The surface energy and band gap of 8 films with (11-20) faces were calculated with PBE in VASP 6.6.1 and are gathered in the table that follows.

```
crystal	crystal structure	film	surface energy (J/m²)	band gap (eV)
NaBiS2(11-20)	R-3m	4.1 Å	0.2	2.3
Pb2SeS(11-20)	R-3m	6.4 Å	0.5	0.0
Mg2PCl(11-20)	P3m1	11.9 Å	0.6	1.5
Al(11-20)	hcp	10.0 Å	1.0	0.0
Ni3N(11-20)	P6_322	11.5 Å	1.7	0.0
TaCu(11-20)	WC type	7.0 Å	2.0	0.0
RuMo(11-20)	WC type	8.3 Å	2.6	0.0
Ir(11-20)	hcp	8.3 Å	2.7	0.0
```

On the whole, the band gap runs against the surface energy. Where the surface energy is higher, the band gap is usually smaller. Among the crystals that break the pattern are Mg2PCl(11-20) and Pb2SeS(11-20), where a higher surface energy for Mg2PCl(11-20) (0.6 J/m² against 0.5 J/m²) goes with a larger band gap (1.5 eV against 0.0 eV).